Each row of the table is one of 11 crystals of space group P2/m, and the columns give the Fermi velocity and maximum atomic spin moment. These numbers were not measured but calculated, with LDA in SIESTA.

| crystal | mean Fermi velocity (×10⁵ m/s) | max. spin moment of an atom (μB) |
|---|---|---|
| MnFe2Ni | 2.443 | 1.228 |
| MnCoNi2 | 2.099 | 1.306 |
| CoNi2Cu | 2.354 | 1.463 |
| CoNi2Pt | 2.650 | 1.528 |
| CoNi2Pd | 2.554 | 1.641 |
| Fe2NiIr | 2.527 | 2.213 |
| FeCo2Ni | 2.630 | 2.361 |
| FeCo2Pt | 2.892 | 2.556 |
| Fe2NiPt | 3.124 | 2.645 |
| FeNiPt2 | 3.387 | 2.886 |
| FeNiPd2 | 2.997 | 2.924 |

Comparing any two crystals in the table, the one with the higher Fermi velocity will usually have the larger maximum atomic spin moment too. This is a general pattern rather than a rule without exceptions. One exception is given by CoNi2Pt and Fe2NiIr, with values of Fermi velocity of 2.650 ×10⁵ m/s and 2.527 ×10⁵ m/s and values of maximum atomic spin moment of 1.528 μB and 2.213 μB. Here the crystal with the higher Fermi velocity, CoNi2Pt, has the smaller maximum atomic spin moment. We can split the table into two groups. The 7 crystals that contain iron have an average maximum atomic spin moment of 2.402 μB, and the other crystals average 1.485 μB.